These are my PBEsol results from VASP for 11 point defects in crystals that contain carbon, listing the maximum shift of a host atom and outward shift of the neighbours of each.

```json
[
  {"crystal": "Nb2SnC", "crystal structure": "P6_3/mmc", "defect": "Nb-on-Sn antisite, cell of 32 atoms", "max. shift of a host atom (Å)": 0.036, "mean outward shift of neighbours (Å)": 0.0},
  {"crystal": "Sc3C2F", "crystal structure": "P-3m1", "defect": "F vacancy, cell of 23 atoms", "max. shift of a host atom (Å)": 0.015, "mean outward shift of neighbours (Å)": 0.0},
  {"crystal": "TaNbC2", "crystal structure": "P-6m2", "defect": "C vacancy (next to 2 Nb and 3 Ta), cell of 31 atoms", "max. shift of a host atom (Å)": 0.104, "mean outward shift of neighbours (Å)": 0.0},
  {"crystal": "Zr2AlC", "crystal structure": "P6_3/mmc", "defect": "Zr-on-Al antisite, cell of 32 atoms", "max. shift of a host atom (Å)": 0.086, "mean outward shift of neighbours (Å)": 0.0},
  {"crystal": "ZrHf3CN3", "crystal structure": "Pmm2", "defect": "N vacancy (site 2 of 3), cell of 31 atoms", "max. shift of a host atom (Å)": 0.087, "mean outward shift of neighbours (Å)": 0.1},
  {"crystal": "HfTi2CN2", "crystal structure": "Imm2", "defect": "N vacancy (site 2 of 2), cell of 29 atoms", "max. shift of a host atom (Å)": 0.101, "mean outward shift of neighbours (Å)": 0.1},
  {"crystal": "Sc6AlGaC2", "crystal structure": "P4/mmm", "defect": "Sc vacancy (site 1 of 3), cell of 29 atoms", "max. shift of a host atom (Å)": 0.113, "mean outward shift of neighbours (Å)": 0.1},
  {"crystal": "Si8Ge3C5", "crystal structure": "P-4", "defect": "C vacancy (site 4 of 4), cell of 31 atoms", "max. shift of a host atom (Å)": 0.128, "mean outward shift of neighbours (Å)": 0.1},
  {"crystal": "NbVC2", "crystal structure": "P-6m2", "defect": "Nb vacancy, cell of 35 atoms", "max. shift of a host atom (Å)": 0.259, "mean outward shift of neighbours (Å)": 0.1},
  {"crystal": "Si2GeC", "crystal structure": "Pm", "defect": "Ge vacancy (site 1 of 2), cell of 31 atoms", "max. shift of a host atom (Å)": 0.541, "mean outward shift of neighbours (Å)": 0.2},
  {"crystal": "SiC", "crystal structure": "P6_3mc", "defect": "Si vacancy (site 2 of 2), cell of 31 atoms", "max. shift of a host atom (Å)": 0.328, "mean outward shift of neighbours (Å)": 0.3}
]
```

The Ge vacancy in Si2GeC has the largest maximum shift of a host atom in the table at 0.541 Å, and the F vacancy in Sc3C2F has the smallest maximum shift of a host atom at 0.015 Å. I see a tendency for a larger maximum shift of a host atom to come with a larger outward shift of the neighbours, with a few entries that don't follow it. One case that doesn't fit is the C vacancy in TaNbC2 compared with the N vacancy in ZrHf3CN3. The maximum shift of a host atom of the C vacancy in TaNbC2 is 0.104 Å and that of the N vacancy in ZrHf3CN3 is 0.087 Å, but the outward shift of the neighbours of the C vacancy in TaNbC2 (0.0 Å) is smaller than the 0.1 Å of the N vacancy in ZrHf3CN3.